Calculated formation energy, volume per atom, density and band gap of crystals of four elements

Listed below are 10 crystals of four elements together with their formation energy, volume per atom, density and band gap. Each value is the result of an r2SCAN calculation performed in VASP.

```
crystal               formation energy (eV/atom)  volume per atom (Å³)  density (g/cm³)  band gap (eV)
Hf3TiNb2N6 (P-3m1)                        −1.729                 10.96            10.77            0.0
ZnCuSn4O10 (Amm2)                         −1.623                 13.11             6.05            1.0
CoNiRu2Si8 (P2/m)                         −0.334                 13.75             5.48            0.0
Ti2TaNbSi8 (Pm)                           −0.434                 14.54             5.66            0.0
CsZn4AsN2 (P4/mmm)                        −0.033                 17.53             5.89            0.0
Al2InP2N (Imm2)                           −0.685                 18.26             3.71            1.3
HfSi4Ge4C (R3m)                            0.364                 19.52             5.05            0.0
Ga2In2AsP3 (Pm)                           −0.382                 23.59             4.72            0.7
K3NaCuCl6 (R-3m)                          −1.730                 28.08             2.24            0.0
Cs2Cd2Br5Cl (I4/mmm)                      −1.611                 33.25             4.62            1.5
```

The volume per atom ranges from 10.96 Å³ for Hf3TiNb2N6 to 33.25 Å³ for Cs2Cd2Br5Cl. In general, the volume per atom is smaller where the density is higher, with some exceptions. Not every pair follows the trend, however. CsZn4AsN2 has a higher density than CoNiRu2Si8, with 5.89 g/cm³ compared with 5.48 g/cm³, but its volume per atom of 17.53 Å³ is larger than the 13.75 Å³ of CoNiRu2Si8. In the case of CsZn4AsN2 and CoNiRu2Si8, the larger volume per atom of CsZn4AsN2 is more than compensated by its mean atomic mass of 62.17 u, compared with 45.37 u. As a result, CsZn4AsN2 is the denser of the two. Whether all of these crystals can actually be prepared is not determined by the calculations, and several of them exist only on paper.